Using UPET with PET-OMat-S, the outward shift of the neighbours, maximum shift of a host atom and defect formation energy were calculated for each of 14 point defects in crystals that contain molybdenum, and the table records the results.

```
crystal      crystal structure                                                                   defect  mean outward shift of neighbours (Å)  max. shift of a host atom (Å)  defect formation energy (eV)
WMoSi4                    Cmmm                                      Si-on-Mo antisite, cell of 48 atoms                                  0.05                           0.07                         4.853
TiAl2Mo3C2                P3m1                                             Ti vacancy, cell of 31 atoms                                  0.01                           0.09                         3.971
WMoSi2                   P-6m2                                             Si vacancy, cell of 35 atoms                                 −0.01                           0.09                         2.985
HfMoN2                   P-6m2                                      Mo-on-Hf antisite, cell of 32 atoms                                  0.02                           0.17                         2.772
ReMoS4                       –                                      Re vacancy, sheet, cell of 35 atoms                                  0.01                           0.10                         2.681
PtMo3                    Pm-3n                                             Mo vacancy, cell of 31 atoms                                 −0.03                           0.11                         2.135
TaNb2Al12Mo               Pmmm                               Al vacancy (site 6 of 6), cell of 31 atoms                                 −0.05                           0.11                         1.945
Pt2Mo                     Immm                                             Mo vacancy, cell of 26 atoms                                  0.00                           0.05                         1.268
Al3CuIrMo3                P3m1  Cu-on-Al antisite (next to 3 Al, 3 Cu, 1 Ir and 4 Mo), cell of 32 atoms                                 −0.03                           0.12                         0.910
GaMo6Sb                   Pm-3                                      Mo-on-Ga antisite, cell of 32 atoms                                  0.00                           0.02                         0.866
Ti2NbMoN4                 P3m1                        Nb-on-Ti antisite (site 1 of 2), cell of 32 atoms                                  0.03                           0.04                         0.771
WMo                       Cmme                                       W-on-Mo antisite, cell of 36 atoms                                  0.00                           0.00                        −0.015
W3Mo2                   I4/mmm                         Mo-on-W antisite (next to 8 W), cell of 25 atoms                                  0.00                           0.00                        −0.020
HfMoCN                    P3m1                                      Hf-on-Mo antisite, cell of 36 atoms                                  0.07                           0.09                        −0.390
```

In this set, the outward shift of the neighbours ranged from −0.05 Å for the Al vacancy in TaNb2Al12Mo to 0.07 Å for the Hf-on-Mo antisite in HfMoCN. We found no clear connection between maximum shift of a host atom and outward shift of the neighbours among these crystals. The 3 crystals that contain nitrogen had a mean outward shift of the neighbours of 0.04 Å, against 0.00 Å for the rest.

We treated the defects as neutral and referred their energies to the pure elements as the source and sink of atoms.